# Calculated net spin moment per atom and volume per atom of crystals that contain zirconium

Calculations with PBE in VASP gave the net spin moment per atom and volume per atom listed here for 6 crystals that contain zirconium. Volumes from PBE are usually a little larger than measured ones, which makes the densities slightly too low. These calculations did not show whether all of these crystals can be made, and some exist only on paper.

```
crystal      structure  net moment per atom (μB)  volume per atom (Å³)
Zr4CoSi         P4/mcc                      0.00                  19.0
Zr2TiZn           R-3m                      0.00                  19.5
ZrCr4In8          Fmm2                      0.00                  21.0
Zr3Al2FeC        Fd-3m                      0.12                  16.0
Zr2ZnNi2Ge        Amm2                      0.14                  15.4
Zr3FeRu2As3       Ima2                      0.23                  16.4
```

Where the volume per atom was larger, the net spin moment per atom was usually smaller. One exception was Zr3FeRu2As3: its volume per atom was larger than that of Zr3Al2FeC (16.4 Å³ against 16.0 Å³), yet its net spin moment per atom was larger (0.23 μB against 0.12 μB).